This table lists the elastic constant C11, elastic constant C12, volume per atom and elastic constant C33 of 9 crystals that contain tungsten. All values were calculated with PBEsol in VASP.

| crystal | structure | C11 (GPa) | C12 (GPa) | volume per atom (Å³) | C33 (GPa) |
|---|---|---|---|---|---|
| WPb2 | P6_222 | 145.8 | 73.38 | 21.65 | 209.34 |
| TaNb2Ru2W | P4mm | 348.8 | 238.78 | 15.83 | 392.67 |
| HfWC2 | P4/mmm | 571.3 | 265.66 | 11.06 | 754.38 |
| TiWN | P4/nmm | 450.8 | 228.48 | 11.73 | 343.57 |
| Pt3Ru3W2 | P-6m2 | 527.3 | 242.01 | 14.38 | 631.59 |
| WN | NiAs type | 600.7 | 281.13 | 9.97 | 527.68 |
| VWN | R3m | 458.5 | 241.49 | 11.13 | 475.68 |
| WMoC | R3m | 519.5 | 188.88 | 12.21 | 559.10 |
| Hf2WCN2 | P3m1 | 549.0 | 177.55 | 11.20 | 775.89 |

The volume per atom and the elastic constant C11 tend to move in opposite directions in this table. A crystal with a larger volume per atom will most often have a lower elastic constant C11. A few may break the pattern. Not every pair follows the trend. For Pt3Ru3W2 the volume per atom is 14.38 Å³ and the elastic constant C11 is 527.3 GPa. For TiWN they are 11.73 Å³ and 450.8 GPa. So Pt3Ru3W2 has the larger volume per atom, but its elastic constant C11 is higher.